Below are 13 copper-doped crystals. The maximum atomic spin moment and maximum gap near the Fermi level in the table come from PBE calculations run in Quantum ESPRESSO 7.5.

<table>
<tr><th>crystal</th><th>crystal structure</th><th>defect</th><th>max. spin moment of an atom (μB)</th><th>max. gap near the Fermi level (eV)</th></tr>
<tr><td>HfO2</td><td>P4_2/nmc</td><td>Cu-doped, cell of 24 atoms</td><td>0.96</td><td>3.79</td></tr>
<tr><td>MgSiO3</td><td>C2/m</td><td>Cu-doped, cell of 30 atoms</td><td>0.65</td><td>2.46</td></tr>
<tr><td>CdAl2O4</td><td>spinel</td><td>Cu-doped, cell of 28 atoms</td><td>0.60</td><td>2.01</td></tr>
<tr><td>Zn2SiO4</td><td>I-42d</td><td>Cu-doped, cell of 28 atoms</td><td>0.62</td><td>1.57</td></tr>
<tr><td>Mg2ZnO3</td><td>C2/c</td><td>Cu-doped, cell of 36 atoms</td><td>0.59</td><td>1.34</td></tr>
<tr><td>Mg3MnTe4</td><td>P-4m2</td><td>Cu-doped, cell of 32 atoms</td><td>4.18</td><td>1.17</td></tr>
<tr><td>MgZnGeO4</td><td>Imma</td><td>Cu-doped, cell of 28 atoms</td><td>0.62</td><td>0.64</td></tr>
<tr><td>ZnSiN2</td><td>P3m1</td><td>Cu-doped, cell of 36 atoms</td><td>0.31</td><td>0.34</td></tr>
<tr><td>MgZn3O4</td><td>Pm-3m</td><td>Cu-doped, cell of 32 atoms</td><td>0.58</td><td>0.34</td></tr>
<tr><td>Ti2MnNiO6</td><td>R3</td><td>Cu-doped, cell of 40 atoms</td><td>3.79</td><td>0.34</td></tr>
<tr><td>NiO</td><td>R-3m</td><td>Cu-doped, cell of 28 atoms</td><td>1.34</td><td>0.31</td></tr>
<tr><td>V2Mn2O7</td><td>C2/m</td><td>Cu-doped, cell of 33 atoms</td><td>3.73</td><td>0.28</td></tr>
<tr><td>MgZn5O6</td><td>P3m1</td><td>Cu-doped, cell of 36 atoms</td><td>0.56</td><td>0.24</td></tr>
</table>

- The extremes of the maximum atomic spin moment are Cu-doped Mg3MnTe4 at 4.18 μB and Cu-doped ZnSiN2 at 0.31 μB.
- The maximum atomic spin moment does not follow the maximum gap near the Fermi level in any clear way across these crystals.
- Of these crystals, 3 contain manganese. Their mean maximum atomic spin moment is 3.90 μB, while the others have a mean of 0.68 μB.